# Results for crystals that contain indium: formation energy and mean nearest-neighbour distance

For 8 crystals that contain indium, the formation energy and mean nearest-neighbour distance were calculated with PBE, using SIESTA 5.4.2. The results are collected in the following table. Calculations of this kind did not show whether all of these crystals could be made, and some of them existed only on paper.

| crystal | formation energy (eV/atom) | mean nearest-neighbour distance (Å) |
|---|---|---|
| LaInTeS (R3m) | −1.33 | 3.086 |
| InSb (wurtzite) | −0.11 | 2.877 |
| In3Cu2Au2Sn (Pmm2) | −0.05 | 2.749 |
| AlIn3Ni2Cu2 (I4mm) | −0.02 | 2.651 |
| In2CO (R-3m) | 0.08 | 2.395 |
| InAlN2 (Pmc2_1) | −0.74 | 1.979 |
| AlIn (CsCl type) | 0.20 | 3.089 |
| BaIn2SbP (P6_3mc) | −0.56 | 2.910 |

The values of the mean nearest-neighbour distance were scattered without a clear pattern when set against the formation energy. The mean nearest-neighbour distance ranged from 1.979 Å for InAlN2 to 3.089 Å for AlIn.